**Table of band gap, volume per atom and density for crystals that contain indium**

The table below lists the band gap, volume per atom and density of 10 crystals that contain indium. All values were calculated with HISS in the unnamed plane-wave code.

| crystal | band gap (eV) | volume per atom (Å³) | density (g/cm³) |
|---|---|---|---|
| Ti2In (P6_3/mmc) | 0.00 | 18.071 | 6.45 |
| Al3InN4 (Pmm2) | 4.18 | 11.318 | 4.62 |
| In2Ag (antifluorite) | 0.00 | 24.324 | 7.68 |
| GaIn3N4 (P-43m) | 1.78 | 14.035 | 6.95 |
| MgGaInO4 (R3m) | 4.87 | 11.388 | 5.68 |
| In2Au2SnSb (P-4m2) | 0.00 | 24.510 | 9.76 |
| Al3InP4 (Pmm2) | 2.45 | 21.414 | 3.10 |
| Al3InAs4 (Pmm2) | 2.24 | 23.828 | 4.32 |
| InCuTe2 (I-42d) | 1.48 | 30.175 | 5.96 |
| Al3InSb4 (Pmm2) | 1.82 | 30.244 | 4.69 |

In most cases, a larger band gap goes together with a lower density. A comparison of MgGaInO4 with Al3InAs4 runs against this tendency: MgGaInO4 has a larger band gap (4.87 eV against 2.24 eV), and yet its density, 5.68 g/cm³, is higher than the 4.32 g/cm³ of Al3InAs4.